Calculated formation energy and shear modulus for crystals of space group Fmm2

For 8 crystals of space group Fmm2, I give the formation energy and shear modulus below. These are calculated values, obtained with PET-OMAD-S as implemented in UPET. The column for mean atomic mass is derived from each formula, not computed.

| crystal | mean atomic mass (u) | formation energy (eV/atom) | shear modulus (GPa) |
|---|---|---|---|
| Cs2Au2Br3Cl3 | 100.58 | -1.0500 | 7 |
| Cs2Cu2Br3Cl3 | 73.90 | -1.1359 | 9 |
| Cs2Ag2Br3Cl3 | 82.76 | -1.0971 | 10 |
| Mg2Hg2Te3Se | 113.95 | -0.5194 | 11 |
| GaInAg2Te4 | 113.84 | -0.1993 | 18 |
| Si2Ge2Sn3Pb | 95.59 | 0.1588 | 20 |
| Al8Bi2Sb3As3 | 76.49 | -0.1455 | 28 |
| Al2Ga2SbAs3 | 67.49 | -0.2908 | 35 |

Crystals with a higher shear modulus mostly have a higher formation energy as well, though not in every case. I note an exception in Al2Ga2SbAs3 and Si2Ge2Sn3Pb. The shear modulus is 35 GPa for Al2Ga2SbAs3 and 20 GPa for Si2Ge2Sn3Pb, and the formation energy is -0.2908 eV/atom and 0.1588 eV/atom, so the formation energy of Al2Ga2SbAs3 is lower. For formation energy, the range runs from -1.1359 eV/atom for Cs2Cu2Br3Cl3 up to 0.1588 eV/atom for Si2Ge2Sn3Pb. The 3 crystals that contain chlorine have a mean formation energy of -1.0943 eV/atom. The others average -0.1992 eV/atom. The series Cs2Cu2Br3Cl3 -1.1359 eV/atom, Cs2Ag2Br3Cl3 -1.0971 eV/atom, Cs2Au2Br3Cl3 -1.0500 eV/atom varies a single element down its group. The formation energy rises throughout.